For 13 crystals of space group C2/m, the effective hole mass, density and mean nearest-neighbour distance were calculated with PBEsol in VASP, and the results are collected below. The mean atomic mass needs no calculation of the crystal, since it follows from the formula alone.

| crystal | hole mass (mₑ) | density (g/cm³) | mean nearest-neighbour distance (Å) | mean atomic mass (u) |
|---|---|---|---|---|
| LaTaPb2O6 | 0.819 | 9.036 | 2.13 | 83.0 |
| Hg6Si2O7 | 0.737 | 9.014 | 1.85 | 91.4 |
| ScGaIn4N6 | 0.547 | 7.682 | 2.24 | 54.8 |
| Bi3Se4Br | 2.175 | 7.571 | 2.81 | 127.8 |
| Sc2AlGa3In2N8 | 0.578 | 6.595 | 2.14 | 41.7 |
| CdBiS2I | 0.847 | 6.519 | 2.66 | 102.5 |
| KHgSe | 1.058 | 5.843 | 2.93 | 106.2 |
| Y2Sc4Al3InN10 | 0.523 | 5.168 | 2.16 | 34.7 |
| Mg2GeSn2O8 | 6.740 | 4.971 | 1.95 | 37.4 |
| Sc9Al2InN12 | 0.573 | 4.731 | 2.17 | 30.9 |
| VGaO4 | 2.272 | 4.514 | 1.78 | 30.8 |
| Mg4ZnO5 | 1.211 | 4.280 | 2.10 | 24.3 |
| NaLi5Br2Cl4 | 1.108 | 2.686 | 2.51 | 29.9 |

The density ranges from 2.686 g/cm³ for NaLi5Br2Cl4 up to 9.036 g/cm³ for LaTaPb2O6. On the whole, the density is higher where the mean atomic mass is higher, although the rule is not strict. KHgSe and ScGaIn4N6 provide a counterexample. The mean atomic mass of KHgSe is higher (106.2 u against 54.8 u), but the density of KHgSe is lower (5.843 g/cm³ against 7.682 g/cm³). That KHgSe is less dense than ScGaIn4N6 despite its heavier atoms is explained by its larger volume per atom, 30.2 Å³ compared with 11.9 Å³. Because density equals the mean atomic mass over the volume per atom, the extra room wins.